## Crystals of space group Imm2 that contain indium: calculated formation energy and band gap

The table below lists the formation energy and band gap of 10 crystals of space group Imm2 that contain indium, all calculated with PBE in VASP 6.6.1. It should be kept in mind that some of these crystals exist only on paper. The calculations do not show whether each of them can actually be made.

| crystal | formation energy (eV/atom) | band gap (eV) |
|---|---|---|
| EuAl2In2 | −0.2241 | 0.0 |
| GaIn2Sb3 | −0.1280 | 0.0 |
| In5Sb4As | −0.1363 | 0.0 |
| Ga2InAs3 | −0.3011 | 0.0 |
| Ga2InSb3 | −0.1425 | 0.0 |
| AlIn2SbP2 | −0.2175 | 0.2 |
| Ga2InN3 | −0.2466 | 0.6 |
| Ga2InP3 | −0.3454 | 1.0 |
| Al4GaIn2P7 | −0.4726 | 1.4 |
| ScAlInN3 | −0.8003 | 1.9 |

- As a rule, crystals with a higher formation energy tend to have a smaller band gap, though the tendency is not strict.
- One exception is AlIn2SbP2: its formation energy of −0.2175 eV/atom is higher than that of Ga2InAs3 (−0.3011 eV/atom), but its band gap, 0.2 eV, is larger than the 0.0 eV of Ga2InAs3.
- Averaged over the 4 crystals that contain antimony, the band gap is 0.1 eV, compared with 0.8 eV for the remaining ones.